### Crystals of space group P3m1 that contain sulfur: band gaps

For 8 crystals of space group P3m1 that contain sulfur, the band gaps given here were computed with HSE06@PBE, using GPAW 26.7.0. The geometries are taken from an earlier relaxation carried out with r2SCAN+D3(BJ). No calculation lies behind the mean atomic mass, which is determined by the composition given in the formula.

| crystal | mean atomic mass (u) | band gap (eV) |
|---|---|---|
| ZrSeS | 67.42 | 1.511 |
| In4TeSe2S | 97.11 | 0.838 |
| Zr2Hf3Se7S3 | 91.13 | 1.070 |
| Ga4TeSe2S | 74.56 | 1.041 |
| Ga2In2Se3S | 79.76 | 1.322 |
| Al4TeSe2S | 53.19 | 1.316 |
| Sn5Se7S3 | 82.84 | 1.285 |
| Ga3InSe3S | 74.12 | 1.413 |

On the whole, the mean atomic mass runs against the band gap. Where the band gap is larger, the mean atomic mass is usually lower. Not every pair follows it, however. For Sn5Se7S3 the band gap is 1.285 eV and for Ga4TeSe2S it is 1.041 eV, so Sn5Se7S3 has the larger band gap, but its mean atomic mass of 82.84 u is higher than the 74.56 u found for Ga4TeSe2S. Ga3InSe3S is also an exception when set beside Al4TeSe2S, because its band gap of 1.413 eV is larger than the 1.316 eV of Al4TeSe2S while its mean atomic mass of 74.12 u is higher than the 53.19 u of Al4TeSe2S.